Tabulated Debye temperature, maximum zone-centre phonon frequency without LO shift, volume per atom and Poisson's ratio for crystals that contain molybdenum

In the table that follows, 15 crystals that contain molybdenum are listed together with their Debye temperature, maximum zone-centre phonon frequency without LO shift, volume per atom and Poisson's ratio, as calculated with MACE-MPA-0 in MACE.

| crystal | elastic Debye temperature (K) | max. phonon at Γ, no LO shift (cm⁻¹) | volume per atom (Å³) | Poisson's ratio |
|---|---|---|---|---|
| Nb2Mo2Si5Ge3 (Amm2) | 585 | 353.66 | 14.66 | 0.214 |
| NbWMoSi6 (Imm2) | 652 | 395.36 | 13.87 | 0.221 |
| WMoSi4 (I4_1/amd) | 670 | 402.58 | 13.54 | 0.223 |
| PdWMoSi3 (Amm2) | 396 | 305.88 | 14.01 | 0.342 |
| VMoSi (half-Heusler) | 259 | 258.43 | 16.39 | 0.425 |
| ReMo4 (C2/m) | 407 | 218.71 | 15.50 | 0.338 |
| WMoSiC (P3m1) | 409 | 505.00 | 12.47 | 0.335 |
| NbMoN (P3m1) | 275 | 495.43 | 12.68 | 0.440 |
| CoNiMo (I4mm) | 386 | 212.50 | 12.50 | 0.335 |
| NbW4Mo (C2/m) | 382 | 259.93 | 16.33 | 0.326 |
| Nb3CoAgMo3 (R3) | 347 | 209.06 | 16.14 | 0.343 |
| Cu5Mo (R-3c) | 325 | 228.88 | 12.67 | 0.372 |
| NiMoSi2 (P4/mmm) | 432 | 285.67 | 12.64 | 0.386 |
| HfTiMo2N2 (Pm) | 424 | 500.14 | 12.73 | 0.335 |
| Cd2MoSiO7 (Cm) | 350 | 879.05 | 14.38 | 0.339 |

Crystals with a higher Poisson's ratio tend to have a lower Debye temperature. Comparison of NiMoSi2 with NbW4Mo shows a departure from this pattern. The Poisson's ratio of NiMoSi2 is higher (0.386 compared with 0.326), whereas its Debye temperature is higher (432 K compared with 382 K). Averaged over the 5 crystals that contain tungsten, the Debye temperature amounts to 502 K. For the rest of the table the corresponding mean is 379 K. The values of the Debye temperature extend from 259 K, obtained for VMoSi, up to 670 K, obtained for WMoSi4.